# Crystals that contain niobium: formation energy, elastic constant C13 and elastic constant C33 from calculation

This table gathers formation energy, elastic constant C13 and elastic constant C33 for 11 crystals that contain niobium. All of them came from MACE-MPA-0 calculations run in MACE 0.3.16.

```
crystal,structure,formation energy (eV/atom),C13 (GPa),C33 (GPa)
NbSn3S8,R-3m,-0.511,19.8,81.2
Li2NbOsN6,R-3,0.209,55.1,139.1
KScNb2O6,P4/mmm,-2.536,94.7,376.0
Na2NbOsO6,R-3,-1.978,101.5,189.4
NbAl5Pt2,I4/mmm,-0.676,109.2,255.5
BaNb2PbO6,P4/mmm,-2.495,114.4,257.8
Ti3NbCo8,R3m,-0.270,142.2,302.3
Nb3Cr3Si2,R32,-0.288,149.8,318.1
TiNbCo6,P4/mmm,-0.211,166.9,273.8
NbV4N5,R-3m,-1.016,219.0,381.0
TaNbN,P4/nmm,-0.745,227.7,495.4
```

No crystal in the table exceeded the elastic constant C13 of TaNbN, which came to 227.7 GPa, and none fell below the 19.8 GPa of NbSn3S8. The elastic constant C33 and the elastic constant C13 tended to go up together in this table. The tendency did not hold for KScNb2O6 and BaNb2PbO6. Although KScNb2O6 had the higher elastic constant C33, 376.0 GPa against 257.8 GPa, its elastic constant C13 was lower (94.7 GPa against 114.4 GPa). For the 3 crystals that contain nitrogen, the average elastic constant C13 was 167.3 GPa. The remaining crystals averaged 112.3 GPa. KScNb2O6 and NbV4N5 matched closely in elastic constant C33, with 376.0 GPa and 381.0 GPa, while their elastic constants C13 of 94.7 GPa and 219.0 GPa were clearly apart.